# Computed maximum shift of a host atom and defect formation energy for point defects in crystals that contain carbon

What follows is a table of 9 point defects in crystals that contain carbon with their maximum shift of a host atom and defect formation energy, each value calculated with PBEsol in GPAW.

```
crystal,crystal structure,defect,max. shift of a host atom (Å),defect formation energy (eV)
BAsC2,Pmm2,"H interstitial, +1% biaxial strain in the (100) plane, cell of 33 atoms",0.56,-0.07
TiC,rock salt,"C interstitial, cell of 33 atoms",0.42,4.79
Si5PbC6,Pm,"Si-on-C antisite (site 3 of 6), cell of 24 atoms",0.27,3.69
TaNbC2,P-6m2,"Nb vacancy, cell of 35 atoms",0.19,4.58
Si4SnC5,P3m1,"C vacancy (site 2 of 5), cell of 39 atoms",0.17,3.65
Na4CaCS,P-6m2,"C-on-S antisite, cell of 28 atoms",0.13,7.80
Nb4BP2C,P-3m1,"C-on-P antisite, cell of 32 atoms",0.12,2.52
TiTa2C3,Immm,"C vacancy (site 2 of 2), cell of 29 atoms",0.11,0.56
Ti3AlC,Pm-3m,"C vacancy, cell of 34 atoms",0.06,2.36
```

Between the defect formation energy and the maximum shift of a host atom I can see no clear relation in this table. The highest defect formation energy belongs to the C-on-S antisite in Na4CaCS and the lowest defect formation energy belongs to the H interstitial in BAsC2, with values of 7.80 eV and -0.07 eV.

Each defect is neutral, and its energy is for atoms exchanged with the pure elements.